**Calculated mean nearest-neighbour distance and elastic constant C13 of crystals that contain oxygen**

This table gives mean nearest-neighbour distance and elastic constant C13 for 11 crystals that contain oxygen, all values calculated with MACE-MPA-0 in MACE. The calculations do not establish whether all of these crystals can be made, and some of them exist only on paper.

| crystal | mean nearest-neighbour distance (Å) | C13 (GPa) |
|---|---|---|
| La4Y2O9 (R3) | 2.360 | 77.4 |
| YAgPt2O4 (I4/mmm) | 2.052 | 93.7 |
| CdO (wurtzite) | 2.224 | 77.2 |
| La2MgSiO6 (R-3) | 1.972 | 96.7 |
| SrTi3O6 (P4/mmm) | 2.102 | 105.5 |
| NaAg7O4 (R-3m) | 2.099 | 52.5 |
| Si3SnO8 (P-4) | 1.660 | 23.7 |
| ZrNbGe2O8 (I-4m2) | 1.831 | 130.3 |
| ZrO2 (P4_2/nmc) | 2.091 | 64.0 |
| Hf2FeCuO6 (R3) | 2.064 | 93.5 |
| TiAlBi2O6 (R3) | 2.033 | 63.3 |

The mean nearest-neighbour distance ranges from 1.660 Å for Si3SnO8 to 2.360 Å for La4Y2O9. Across the table, mean nearest-neighbour distance does not follow elastic constant C13 in any evident way.